## Minimum direct gaps for crystals of space group P2 that contain oxygen

For 13 crystals of space group P2 that contain oxygen we ran PBEsol calculations in Quantum ESPRESSO. The table shows the resulting minimum direct gaps. The mean atomic mass column is not computed by the method. It is fixed by the formula of each crystal.

| crystal | mean atomic mass (u) | minimum direct gap (eV) |
|---|---|---|
| AuSbTe2O8 | 58.49 | 0.718 |
| SiGeSnPbO8 | 46.22 | 0.962 |
| AuBiTe2O8 | 65.76 | 1.069 |
| InAgW2O8 | 59.86 | 1.346 |
| HfSiGePbO8 | 51.20 | 1.569 |
| ZnCdMo2O8 | 41.47 | 2.289 |
| MgZnMo2O8 | 34.13 | 2.401 |
| HfSiGeSnO8 | 43.83 | 2.493 |
| Ti3GeO8 | 28.69 | 2.505 |
| NbIn2SbO8 | 47.69 | 2.518 |
| Li6SbAsO8 | 22.89 | 3.285 |
| Sc2TaNbO8 | 40.98 | 3.717 |
| ZrSiO4 | 30.55 | 4.723 |

On the whole, a higher mean atomic mass goes with a smaller minimum direct gap in this table. Expect some exceptions. The tendency does not hold for NbIn2SbO8 and ZnCdMo2O8. The mean atomic mass of NbIn2SbO8 is 47.69 u and that of ZnCdMo2O8 is 41.47 u, but the minimum direct gap of NbIn2SbO8 (2.518 eV) is larger than that of ZnCdMo2O8 (2.289 eV). The minimum direct gap ranges from 0.718 eV for AuSbTe2O8 up to 4.723 eV for ZrSiO4.